The product of resistivity and mean free path and density of states near the Fermi level of 9 crystals of space group P4/mmm were calculated with r2SCAN in VASP and are tabulated below. The mean atomic mass follows directly from the composition and is not a result of the calculations.

| crystal | mean atomic mass (u) | resistivity × mean free path (×10⁻¹⁶ Ω m²) | DOS within 0.2 eV of the Fermi level (states/eV per atom) |
|---|---|---|---|
| InAg2Au | 131.9 | 9.44 | 0.27 |
| In2CuIr | 121.4 | 13.04 | 0.51 |
| La2CuAg | 112.3 | 12.29 | 0.89 |
| TiAg3 | 92.9 | 9.37 | 0.76 |
| Pd4SiGe | 87.7 | 11.00 | 0.32 |
| TiNbRu2 | 85.7 | 10.79 | 0.70 |
| Al2CuIr | 77.4 | 13.10 | 0.25 |
| Zn2CdCu | 76.7 | 11.03 | 0.18 |
| Zn2CuAg | 75.5 | 8.21 | 0.23 |

The table shows no clear relation between product of resistivity and mean free path and mean atomic mass. The product of resistivity and mean free path ranges from 8.21 ×10⁻¹⁶ Ω m² for Zn2CuAg to 13.10 ×10⁻¹⁶ Ω m² for Al2CuIr.

The product of resistivity and mean free path of InAg2Au (9.44 ×10⁻¹⁶ Ω m²) is close to that of TiAg3 (9.37 ×10⁻¹⁶ Ω m²), while the mean atomic mass is 131.9 u and 92.9 u respectively. Averaged over the 4 crystals that contain silver, the product of resistivity and mean free path is 9.83 ×10⁻¹⁶ Ω m², compared with 11.79 ×10⁻¹⁶ Ω m² for the rest.